Below are 6 silver-doped crystals that contain tungsten. Their change in volume per atom, substitution energy and distance to the site's neighbours were calculated using PBEsol as implemented in the unnamed code.

\begin{tabular}{lrrrrr}
\hline
crystal & crystal structure & defect & change in volume (\%) & substitution energy (eV) & mean distance to neighbours (Å) \\
\hline
WO3 & P6/mmm & Ag-doped, cell of 24 atoms & 0.921 & 12.68 & 1.9903 \\
MgWO4 & P2/c & Ag-doped, cell of 24 atoms & 3.048 & 6.60 & 2.2083 \\
WSi2 & I4/mmm & Ag-doped, cell of 27 atoms & 1.686 & 2.94 & 2.6605 \\
Ir3W & P6\_3/mmc & Ag-doped, cell of 24 atoms & 0.632 & 2.20 & 2.7573 \\
WN & WC type & Ag-doped, cell of 36 atoms & 1.093 & 0.91 & 2.3397 \\
MgW & Cmmm & Ag-doped, −1\% biaxial strain in the (010) plane, cell of 36 atoms & -0.259 & -0.06 & 2.9514 \\
\hline
\end{tabular}

Of these crystals, Ag-doped WO3 has the highest substitution energy, at 12.68 eV, whilst Ag-doped MgW has the lowest substitution energy, at −0.06 eV. On the whole, the distance to the site's neighbours is smaller where the substitution energy is higher. Not every pair fits. Ag-doped WSi2 has a substitution energy of 2.94 eV and Ag-doped WN one of 0.91 eV, yet the distance to the site's neighbours of Ag-doped WSi2 (2.6605 Å) is larger than that of Ag-doped WN (2.3397 Å). Defect energies refer to neutral defects, with atoms exchanged with the pure elements.